Density of states near the Fermi level, density and mean nearest-neighbour distance of crystals that contain nitrogen

The table below lists the density of states near the Fermi level, density and mean nearest-neighbour distance of 11 crystals that contain nitrogen, calculated with PBEsol in VASP.

```json
[
  {"crystal": "La2PN (P4/nmm)", "DOS within 0.2 eV of the Fermi level (states/eV per atom)": 0.164, "density (g/cm³)": 5.8, "mean nearest-neighbour distance (Å)": 2.5066},
  {"crystal": "Ti2CrCN2 (P-3m1)", "DOS within 0.2 eV of the Fermi level (states/eV per atom)": 0.305, "density (g/cm³)": 5.6, "mean nearest-neighbour distance (Å)": 2.0849},
  {"crystal": "AlGa3Sb2N2 (Pmm2)", "DOS within 0.2 eV of the Fermi level (states/eV per atom)": 0.301, "density (g/cm³)": 5.7, "mean nearest-neighbour distance (Å)": 2.1463},
  {"crystal": "TaW2N3 (P-3m1)", "DOS within 0.2 eV of the Fermi level (states/eV per atom)": 0.479, "density (g/cm³)": 16.1, "mean nearest-neighbour distance (Å)": 2.1788},
  {"crystal": "ZrMo2CN2 (I4/mmm)", "DOS within 0.2 eV of the Fermi level (states/eV per atom)": 0.551, "density (g/cm³)": 8.3, "mean nearest-neighbour distance (Å)": 2.1235},
  {"crystal": "GaB4As2N3 (R3m)", "DOS within 0.2 eV of the Fermi level (states/eV per atom)": 0.053, "density (g/cm³)": 5.0, "mean nearest-neighbour distance (Å)": 1.6855},
  {"crystal": "Co3N (P6_322)", "DOS within 0.2 eV of the Fermi level (states/eV per atom)": 1.212, "density (g/cm³)": 8.6, "mean nearest-neighbour distance (Å)": 1.8475},
  {"crystal": "B4SbN3 (P3m1)", "DOS within 0.2 eV of the Fermi level (states/eV per atom)": 0.117, "density (g/cm³)": 4.9, "mean nearest-neighbour distance (Å)": 1.6708},
  {"crystal": "NbCrN2 (Pmm2)", "DOS within 0.2 eV of the Fermi level (states/eV per atom)": 0.453, "density (g/cm³)": 7.7, "mean nearest-neighbour distance (Å)": 2.0975},
  {"crystal": "Ta4CN3 (R-3m)", "DOS within 0.2 eV of the Fermi level (states/eV per atom)": 0.359, "density (g/cm³)": 15.1, "mean nearest-neighbour distance (Å)": 2.1779},
  {"crystal": "ScZrN2 (R-3m)", "DOS within 0.2 eV of the Fermi level (states/eV per atom)": 0.241, "density (g/cm³)": 5.9, "mean nearest-neighbour distance (Å)": 2.2560}
]
```

Crystals with a higher density mostly have a higher density of states near the Fermi level as well. Compare La2PN and Ti2CrCN2: the density is higher for La2PN (5.8 g/cm³, against 5.6 g/cm³), but the density of states near the Fermi level is lower (0.164 states/eV per atom, against 0.305 states/eV per atom). Of all the crystals here, Co3N has the highest density of states near the Fermi level (1.212 states/eV per atom), while GaB4As2N3 has the lowest (0.053 states/eV per atom).